This table gives calculated density and volume per atom for 10 crystals of space group Pmm2. The method is PBEsol, and the calculations were done in VASP. The mean atomic mass is not a calculated result. It follows from the chemical formula.

| crystal | mean atomic mass (u) | density (g/cm³) | volume per atom (Å³) |
|---|---|---|---|
| NaLiSb2Se4 | 73.67 | 5.09 | 24.0 |
| TiTa2NbO8 | 52.56 | 5.10 | 17.1 |
| Ga2In2SbAs3 | 89.45 | 5.53 | 26.9 |
| TaCd2SbAs4 | 103.40 | 6.19 | 27.7 |
| Cd2Hg2Te2SeS | 124.03 | 6.75 | 30.5 |
| Zr2HfGeO8 | 46.80 | 7.20 | 10.8 |
| MnFeCo2Ni4 | 57.93 | 9.07 | 10.6 |
| Ti2TaNbCu2Ru2 | 87.35 | 9.93 | 14.6 |
| MnFeCo2Pd4 | 81.79 | 10.35 | 13.1 |
| AlCoNiPt | 84.92 | 11.47 | 12.3 |

There is a broad trend in the table. A larger volume per atom tends to go with a higher mean atomic mass, though not in every case. TiTa2NbO8 and AlCoNiPt go against this. Although TiTa2NbO8 has the larger volume per atom of the two (17.1 Å³ and 12.3 Å³), its mean atomic mass of 52.56 u is lower than the 84.92 u of AlCoNiPt. The tendency also fails for NaLiSb2Se4 and Ti2TaNbCu2Ru2. With 24.0 Å³ against 14.6 Å³, NaLiSb2Se4 has the larger volume per atom, but its mean atomic mass is lower: 73.67 u compared with 87.35 u for Ti2TaNbCu2Ru2.